For 17 crystals that contain silicon, we calculated the band gaps with G0W0@PBE, using VASP. The results are collected in the table that follows. The atomic positions and cell shapes come from an earlier relaxation with PBEsol, a different method from the one used for the values themselves. Only the mean atomic mass does not come from the calculations, since it is determined by the formula.

```
crystal     structure  mean atomic mass (u)  band gap (eV)
GeSiC2            R3m                 31.18          2.152
SiSn2C3        Cmc2_1                 50.26          2.943
MgZnSi2N4        P3m1                 25.24          2.047
Ti2Ni2SiGe      P-4m2                 52.31          1.038
Si2Ge        I4_1/amd                 42.93          0.963
ZnSiO3            R-3                 28.29          6.128
SiGe             Imm2                 50.36          0.964
Si7Ge           P-43m                 33.65          0.845
Si5Ge3           P3m1                 44.79          0.824
TiSiO4          I-4m2                 23.32          4.078
SiC          wurtzite                 20.05          3.132
SiSnC2         P6_3mc                 42.70          2.246
SiO2           P6_222                 20.03          8.653
ZrSiO4         I4_1/a                 30.55          6.194
HfSi2C3        Cmc2_1                 45.12          0.517
Si7Ge           I-42m                 33.65          0.974
SiGeO4          I-4m2                 27.45          5.845
```

The band gap ranges from 0.517 eV for HfSi2C3 up to 8.653 eV for SiO2. There is a general tendency in the table for a higher mean atomic mass to go along with a smaller band gap. The tendency does not hold everywhere. Compared with Si7Ge (P-43m), SiSn2C3 has a higher mean atomic mass (50.26 u against 33.65 u) but a larger band gap (2.943 eV against 0.845 eV).